This table gives calculated values of the distance to the site's neighbours and change in volume per atom for 13 point defects in crystals that contain antimony. The calculations used PBEsol and were carried out in VASP.

| crystal | crystal structure | defect | mean distance to neighbours (Å) | change in volume (%) |
|---|---|---|---|---|
| AlB2Sb3 | Imm2 | Ge-doped, cell of 30 atoms | 2.642 | 3.22 |
| GaIn5Sb6 | Pm | 20% Sn | 2.890 | 1.98 |
| Ga2In3Sb4As | R3m | 11.1% Pb | 2.894 | 1.17 |
| NiSbS | P2_13 | 25% Pb | 2.631 | 1.06 |
| Ga5InSb4As2 | P3m1 | Se-doped, cell of 36 atoms | 2.654 | 1.06 |
| La4Sb3 | I-43d | Bi-doped, cell of 28 atoms | 3.357 | 0.43 |
| In3SbAsP | P3m1 | 25% S | 2.627 | 0.27 |
| Al2In2SbAs3 | R3m | Ga-doped, cell of 32 atoms | 2.575 | -0.15 |
| Nb3Sb | P4_2/mmc | 16.7% Ti, −1.6% biaxial strain in the (001) plane | 3.009 | -0.50 |
| In5SbP4 | I-4m2 | 10% Mg | 2.530 | -0.66 |
| GaInSb2 | P3m1 | 12.5% Se | 2.687 | -0.69 |
| Ag3Sb | Pmmn | 12.5% Si, +2% biaxial strain in the (010) plane | 2.904 | -0.98 |
| InPd2Sb | P4/mmm | 25% Al | 2.620 | -3.04 |

The values of the distance to the site's neighbours span the interval between 2.530 Å, found for In5SbP4 with 10% Mg, and 3.357 Å, found for Bi-doped La4Sb3. Within this table, the distance to the site's neighbours and the change in volume per atom show no clear relation to each other. Taken as a group, the 8 crystals that contain indium reach a mean distance to the site's neighbours of 2.685 Å. The mean for the rest of the table is 2.909 Å. GaIn5Sb6 with 20% Sn and Ag3Sb with 12.5% Si have nearly the same distance to the site's neighbours, 2.890 Å and 2.904 Å, yet their changes in volume per atom differ clearly, at 1.98 % and -0.98 %.